Computed surface energy and mean nearest-neighbour distance for films that contain nitrogen

The table lists the surface energy and mean nearest-neighbour distance of 14 films that contain nitrogen, calculated with SevenNet-0 in SevenNet 0.13.0.

| crystal | crystal structure | film | surface energy (J/m²) | mean nearest-neighbour distance (Å) |
|---|---|---|---|---|
| Sc3Al2N5(100) | C2/m | 4.4 Å | 2.6 | 1.953 |
| Ti2NbCN2(001) | Immm | 9.1 Å | 2.4 | 2.087 |
| TaNbN2(100) | Imm2 | 8.7 Å | 2.4 | 2.130 |
| ZrHfTiN3(11-20) | P3m1 | 4.7 Å | 2.4 | 2.100 |
| ZrN(110) | rock salt | 4.8 Å | 2.3 | 2.217 |
| AlN(10-10) | wurtzite | 8.1 Å | 2.1 | 1.826 |
| Zr2HfN3(10-10) | P-3m1 | 11.1 Å | 2.0 | 2.188 |
| Ta2NbN3(10-10) | P-62m | 18.0 Å | 1.9 | 2.094 |
| TaVN2(11-20) | P-6m2 | 5.7 Å | 1.7 | 1.972 |
| GaN(110) | zinc blende | 6.3 Å | 1.6 | 1.902 |
| CdSiN2(010) | Pna2_1 | 16.7 Å | 1.5 | 1.869 |
| TiCrN2(110) | P4/mmm | 8.3 Å | 0.8 | 1.987 |
| Al2PN(11-20) | R-3m | 7.8 Å | 0.5 | 2.075 |
| HfWN2(10-10) | P-3m1 | 7.6 Å | 0.4 | 2.147 |

The surface energy ranges from 0.4 J/m² for HfWN2(10-10) to 2.6 J/m² for Sc3Al2N5(100). Sorting by mean nearest-neighbour distance leaves the surface energy without a recognizable pattern. A similar mean nearest-neighbour distance does not imply a similar surface energy: TaVN2(11-20) has 1.972 Å and 1.7 J/m², TiCrN2(110) has 1.987 Å and 0.8 J/m².